We calculated the elastic constant C13, density, elastic constant C33 and elastic constant C11 of 11 crystals of space group P3m1. The method was PET-OMAD-S+D3(BJ), and the program was UPET 0.3.1.

```
crystal       C13 (GPa)  density (g/cm³)  C33 (GPa)  C11 (GPa)
Y2Al3GaN6          71.7              5.6     483.01     412.09
AlGa2N3            92.6              5.3     392.21     363.89
Mg4Si3SnN8         83.4              3.8     284.96     271.56
GaInAsN            61.8              6.2     180.06     129.49
ZnCd2HgS4          51.2              5.6     112.85      88.80
Zn2Cd4Se3S3        45.7              5.3     112.61      84.98
Mg2ZnCdS4          47.1              3.4     105.89      90.02
MgZnSe2            38.5              4.4      97.13      80.23
Mg2ZnCdSe4         38.2              4.5      91.12      76.17
Cd6TeSe3S2         42.3              5.7      86.13      74.98
Al2Ga2Te2SeS       15.3              4.6      56.22      82.21
```

Knowing the density of a crystal in this table does not help predict its elastic constant C33. Y2Al3GaN6 and Cd6TeSe3S2 have nearly the same density, at 5.6 g/cm³ and 5.7 g/cm³. Their elastic constants C33 differ clearly, at 483.01 GPa and 86.13 GPa.